# Films that contain chlorine compared by band gap and electron affinity

We ran PBE calculations in Quantum ESPRESSO 7.5 for 10 films that contain chlorine, and the table gives their band gap and electron affinity.

```json
[
  {"crystal": "CuCl(10-10)", "crystal structure": "wurtzite", "film": "13.2 Å", "band gap (eV)": 1.1, "electron affinity (eV)": 4.25},
  {"crystal": "Cs2BrCl(010)", "crystal structure": "C2/m", "film": "12.8 Å", "band gap (eV)": 3.8, "electron affinity (eV)": 1.45},
  {"crystal": "Li4BrCl3(11-20)", "crystal structure": "R-3m", "film": "3.7 Å", "band gap (eV)": 4.9, "electron affinity (eV)": 1.92},
  {"crystal": "Na3Ag2Cl5(11-20)", "crystal structure": "R-3m", "film": "4.0 Å", "band gap (eV)": 3.0, "electron affinity (eV)": 3.16},
  {"crystal": "CsAgCl2(001)", "crystal structure": "Cmcm", "film": "11.6 Å", "band gap (eV)": 2.7, "electron affinity (eV)": 2.76},
  {"crystal": "AgCl(001)", "crystal structure": "rock salt", "film": "16.8 Å", "band gap (eV)": 1.0, "electron affinity (eV)": 4.52},
  {"crystal": "Li4ICl3(10-10)", "crystal structure": "–", "film": "14 Å, I at the surface", "band gap (eV)": 3.5, "electron affinity (eV)": 2.20},
  {"crystal": "NaCl(110)", "crystal structure": "rock salt", "film": "8.1 Å", "band gap (eV)": 4.3, "electron affinity (eV)": 2.04},
  {"crystal": "TiBrCl(100)", "crystal structure": "P4/nmm", "film": "4.6 Å", "band gap (eV)": 0.3, "electron affinity (eV)": 3.24},
  {"crystal": "BaCl2(110)", "crystal structure": "fluorite", "film": "15.5 Å", "band gap (eV)": 4.8, "electron affinity (eV)": 1.39}
]
```

There is a tendency for the band gap to be smaller in crystals whose electron affinity is larger. CuCl(10-10) and TiBrCl(100) go against this. The electron affinity is 4.25 eV for CuCl(10-10) and 3.24 eV for TiBrCl(100), while the band gap is 1.1 eV for CuCl(10-10) and 0.3 eV for TiBrCl(100), so CuCl(10-10) has the larger band gap despite its larger electron affinity.